Listed: 8 crystals of two elements, with their densities from PW91 calculations in VASP. No calculation is needed for the mean atomic mass, which follows from the formula.

| crystal | density (g/cm³) | mean atomic mass (u) |
|---|---|---|
| CuPt (P4/nmm) | 15.40 | 129.3 |
| ScF3 (ReO3 type) | 2.52 | 25.5 |
| CaNi2 (cubic Laves) | 5.61 | 52.5 |
| PbS (rock salt) | 7.34 | 119.6 |
| GaN (wurtzite) | 5.92 | 41.9 |
| SnSe2 (CdI2 type) | 5.20 | 92.2 |
| In2Au (antifluorite) | 9.37 | 142.2 |
| LiPd (WC type) | 6.67 | 56.7 |

In most cases, the crystal with the higher mean atomic mass also has the higher density. This does not hold for SnSe2 and GaN. The mean atomic mass of SnSe2, 92.2 u, exceeds the 41.9 u of GaN, but the density of SnSe2 is lower: 5.20 g/cm³ against 5.92 g/cm³.

Density is mean atomic mass over volume per atom. For SnSe2 the denominator is 29.4 Å³, for GaN it is 11.8 Å³, and this difference outweighs the heavier atoms of SnSe2. Hence SnSe2 is less dense than GaN. Range of the density: from 2.52 g/cm³ for ScF3 to 15.40 g/cm³ for CuPt.